Below are ionisation energy, mean nearest-neighbour distance and band gap for 11 films with (100) faces that contain nitrogen. They come from calculations with PBEsol, carried out in Quantum ESPRESSO.

| crystal | crystal structure | film | ionisation energy (eV) | mean nearest-neighbour distance (Å) | band gap (eV) |
|---|---|---|---|---|---|
| TaNO(100) | P2_1/c | 14.7 Å | 6.8 | 1.9949 | 1.605 |
| SiGeN2O(100) | P2_1 | 9.6 Å | 6.8 | 1.6833 | 2.899 |
| YSc4N5(100) | C2/m | 18.6 Å | 3.8 | 2.1568 | 0.222 |
| YSc2In3N6(100) | – | 10 Å, Y at the surface | 3.5 | 2.2056 | 0.287 |
| Sc2InN3(100) | C2/m | 20.4 Å | 4.1 | 2.2220 | 0.744 |
| ZnGeN2(100) | Pna2_1 | 8.2 Å | 5.6 | 1.8341 | 1.197 |
| Sc5InN6(100) | C2/m | 9.5 Å | 3.5 | 2.1191 | 0.538 |
| Sc3InN4(100) | I4/mmm | 4.5 Å | 4.0 | 2.1488 | 1.377 |
| ScGaN2(100) | Pmn2_1 | 6.7 Å | 4.6 | 1.9222 | 2.412 |
| HfNbNO3(100) | P2_1 | 5.0 Å | 7.0 | 1.9516 | 2.295 |
| MgSiN2(100) | Pna2_1 | 5.3 Å | 4.9 | 1.7448 | 2.393 |

The mean ionisation energy is 6.9 eV for the 3 crystals that contain oxygen and 4.2 eV for the rest. In most pairs of crystals, the one with the larger band gap also has the higher ionisation energy. Compare ScGaN2(100) and TaNO(100): band gap 2.412 eV and 1.605 eV, ionisation energy 4.6 eV and 6.8 eV. Here the crystal with the larger band gap has the lower ionisation energy, against the trend.